### Point defects in crystals that contain scandium, change in volume per atom and distance to the site's neighbours

Here are calculated change in volume per atom and distance to the site's neighbours for 14 point defects in crystals that contain scandium. The calculations were done with PBEsol in VASP 6.6.1.

```
crystal	crystal structure	defect	change in volume (%)	mean distance to neighbours (Å)
YSc2AlN4	R3m	Zr-doped, cell of 32 atoms	-1.339	2.246
Ba2ScNbO6	Fm-3m	Ti-doped, cell of 40 atoms	-1.296	2.026
ScZnInO4	R3m	Ge-doped, cell of 28 atoms	-1.257	2.008
Sc2Ni2BiSb	R3m	25% Se	-1.212	2.587
Sc2PCl3	P4/mmm	8.33% S	0.089	2.500
Y3Sc2InN6	P2/m	Mg-doped, cell of 24 atoms	0.099	2.388
LuSc3N4	R-3m	Zr-doped, cell of 32 atoms	0.175	2.238
ScAl6GaN8	C2/m	4.17% C	0.594	2.061
ScP	rock salt	Ge-doped, cell of 32 atoms	0.660	2.682
YSc2In2N5	R-3m	6.67% C	0.729	2.356
CaScPt4	F-43m	Sr-doped, cell of 24 atoms	0.836	3.192
ScAlIn3N5	R3m	O-doped, cell of 30 atoms	0.964	2.171
ScAlO3	R32	25% Mg	2.682	2.105
ScCuTeO	Pmm2	25% Ca	3.898	2.180
```

In this set, change in volume per atom and distance to the site's neighbours do not seem to be related in any clear way. Of all entries, ScCuTeO with 25% Ca has the largest change in volume per atom, at 3.898 %, and Zr-doped YSc2AlN4 has the smallest, at -1.339 %.